## Table of defect formation energy and outward shift of the neighbours for point defects in crystals that contain aluminium

All values of defect formation energy and outward shift of the neighbours in this table come from r2SCAN calculations performed with VASP on 8 point defects in crystals that contain aluminium.

| crystal | crystal structure | defect | defect formation energy (eV) | mean outward shift of neighbours (Å) |
|---|---|---|---|---|
| AlIn7Sb2As6 | Pm | As vacancy (site 6 of 6), cell of 31 atoms | 2.64 | −0.1 |
| AlCu3 | Pmmn | Cu-on-Al antisite, cell of 32 atoms | 1.09 | 0.0 |
| TiAl2 | I4_1/amd | Al vacancy (next to 8 Al and 4 Ti), cell of 23 atoms | 1.39 | 0.0 |
| Zr2HfAlC4 | Pmmm | Zr-on-Hf antisite, cell of 32 atoms | 0.24 | 0.0 |
| Al5As3P2 | R3m | As-on-P antisite (site 1 of 2), cell of 40 atoms | 0.21 | 0.1 |
| Sc2AlN3 | Cmcm | Sc-on-Al antisite, cell of 24 atoms | −1.89 | 0.1 |
| LaAlO3 | I4/mcm | Al vacancy, cell of 39 atoms | 13.29 | 0.1 |
| GaAlAs2 | R3m | As-on-Ga antisite (site 2 of 2), cell of 32 atoms | 2.41 | 0.1 |

No clear relation between the outward shift of the neighbours and the defect formation energy is apparent in this table. Across the table, the defect formation energy ranges from −1.89 eV for the Sc-on-Al antisite in Sc2AlN3 to 13.29 eV for the Al vacancy in LaAlO3.